Below are 6 crystals that contain magnesium with their minimum direct gaps. The values come from LDA calculations run in PySCF 2.15.1. Before these calculations, the structures had been relaxed with PBEsol. No calculation lies behind the mean atomic mass. It follows directly from the formula.

```
crystal,minimum direct gap (eV),mean atomic mass (u)
MgHgTeSe (Pmm2),0.3,107.9
MgSe (NiAs type),2.2,51.6
MgSe (wurtzite),2.3,51.6
Mg2SeS (P3m1),2.4,39.9
LiMgN (half-Heusler),2.5,15.1
MgS (rock salt),3.5,28.2
```

Crystals with a larger minimum direct gap tend to have a lower mean atomic mass. Compare MgS with LiMgN. With 3.5 eV against 2.5 eV, MgS has the larger minimum direct gap. Its mean atomic mass, however, is higher, at 28.2 u against 15.1 u. Among these crystals, MgS has the largest minimum direct gap (3.5 eV) and MgHgTeSe the smallest minimum direct gap (0.3 eV).